Point defects in crystals that contain scandium: distance to the site's neighbours, maximum gap near the Fermi level, change in volume per atom and substitution energy

Calculations with rev-vdW-DF2 in VASP 6.6.1 supply the distance to the site's neighbours, maximum gap near the Fermi level, change in volume per atom and substitution energy of 6 point defects in crystals that contain scandium, which the following table sets side by side.

```json
[
  {"crystal": "ScAlSe3", "crystal structure": "P3m1", "defect": "Sn-doped, cell of 35 atoms", "mean distance to neighbours (Å)": 2.7314, "max. gap near the Fermi level (eV)": 1.1, "change in volume (%)": 2.060, "substitution energy (eV)": 2.00},
  {"crystal": "Sc2Ge2S5", "crystal structure": "P-3m1", "defect": "Mg-doped, cell of 36 atoms", "mean distance to neighbours (Å)": 2.7226, "max. gap near the Fermi level (eV)": 1.0, "change in volume (%)": -0.153, "substitution energy (eV)": 2.43},
  {"crystal": "Sc2Ge2Te5", "crystal structure": "P-3m1", "defect": "Ca-doped, cell of 36 atoms", "mean distance to neighbours (Å)": 3.0918, "max. gap near the Fermi level (eV)": 0.7, "change in volume (%)": 0.853, "substitution energy (eV)": 0.45},
  {"crystal": "ScGe2SbTe5", "crystal structure": "P3m1", "defect": "Hf-doped, cell of 36 atoms", "mean distance to neighbours (Å)": 2.9193, "max. gap near the Fermi level (eV)": 0.4, "change in volume (%)": -0.035, "substitution energy (eV)": 1.42},
  {"crystal": "ScGeSbTe4", "crystal structure": "R3m", "defect": "Li-doped, cell of 28 atoms", "mean distance to neighbours (Å)": 2.9288, "max. gap near the Fermi level (eV)": 0.3, "change in volume (%)": -1.271, "substitution energy (eV)": -0.85},
  {"crystal": "Sc4GeTe7", "crystal structure": "P-3m1", "defect": "Sb-doped, cell of 36 atoms", "mean distance to neighbours (Å)": 2.9689, "max. gap near the Fermi level (eV)": 0.2, "change in volume (%)": -0.675, "substitution energy (eV)": 1.07}
]
```

Between Li-doped ScGeSbTe4, at -0.85 eV, and Mg-doped Sc2Ge2S5, at 2.43 eV, lie the substitution energies of all the other crystals. Where the distance to the site's neighbours is larger, the substitution energy tends to be lower. Compare Ca-doped Sc2Ge2Te5 with Li-doped ScGeSbTe4. The distance to the site's neighbours is larger for Ca-doped Sc2Ge2Te5, 3.0918 Å against 2.9288 Å, and still the substitution energy of Ca-doped Sc2Ge2Te5 is higher: 0.45 eV against -0.85 eV. Compare Hf-doped ScGe2SbTe5 and Li-doped ScGeSbTe4: almost equal in distance to the site's neighbours (2.9193 Å and 2.9288 Å), they part ways in substitution energy (1.42 eV and -0.85 eV). All defects here carry no charge, and their energies assume that atoms are exchanged with the pure elements.